Crystals of space group P3m1 that contain nitrogen compared by elastic constant C12 and density

Calculations with SevenNet-l3i5 in SevenNet supplied the elastic constant C12 and density shown for the 12 crystals of space group P3m1 that contain nitrogen in this table. No calculation lies behind the mean atomic mass, which is determined by the composition given in the formula.

| crystal | mean atomic mass (u) | C12 (GPa) | density (g/cm³) |
|---|---|---|---|
| ScAlN2 | 25.0 | 114.86 | 3.3 |
| Y2Sc3AlN6 | 35.3 | 123.64 | 4.8 |
| Ti2NbCN2 | 38.1 | 202.36 | 6.2 |
| GaBAsN | 42.4 | 71.35 | 5.4 |
| CrMoCN | 43.5 | 344.00 | 7.5 |
| Zr3VMo2N6 | 50.0 | 222.65 | 7.4 |
| EuSiN2 | 52.0 | 66.69 | 6.1 |
| HfTi2CN2 | 52.4 | 169.48 | 8.2 |
| ZrMoCN | 53.3 | 196.42 | 7.5 |
| ZrHfAlN3 | 56.5 | 217.63 | 8.6 |
| Al2In4As3N3 | 65.0 | 65.82 | 5.4 |
| ZrHfTaN3 | 82.1 | 217.28 | 11.8 |

- As a rule, though with exceptions, a crystal whose density is higher also has a higher elastic constant C12.
- Compare EuSiN2 with Y2Sc3AlN6. The former has the higher density, 6.1 g/cm³ against 4.8 g/cm³, but its elastic constant C12 is lower, 66.69 GPa against 123.64 GPa.
- A mean elastic constant C12 of 254.36 GPa is found for the 3 crystals that contain molybdenum, compared with 138.79 GPa for all other entries.